Listed: 7 crystals of space group R3m that contain phosphorus, with their band gaps from BLYP calculations in VASP 6.6.1. Before these calculations, the structures had been relaxed with PBEsol. The mean atomic mass is not a calculated result. It follows from the formula.

\begin{tabular}{lrr}
\hline
crystal & mean atomic mass (u) & band gap (eV) \\
\hline
Al5AsP4 & 33.37 & 1.53 \\
ScBAsP & 40.42 & 0.46 \\
Al2GaIn2P5 & 50.82 & 1.07 \\
Ga5AsP4 & 54.74 & 1.29 \\
BSbAsP & 59.62 & 0.00 \\
In5AsP4 & 77.29 & 0.25 \\
TlBAsP & 80.27 & 0.00 \\
\hline
\end{tabular}

The mean atomic mass tends to be lower where the band gap is larger. Counterexample: Ga5AsP4 and ScBAsP. Band gap: 1.29 eV and 0.46 eV. Mean atomic mass: 54.74 u and 40.42 u. So Ga5AsP4 has the larger band gap and yet the higher mean atomic mass. Of the crystals, 3 contain boron. Their mean band gap is 0.15 eV, against 1.04 eV for the others. In the series Al5AsP4 1.53 eV, Ga5AsP4 1.29 eV, In5AsP4 0.25 eV, one element moves down its group, and the band gap falls at each step.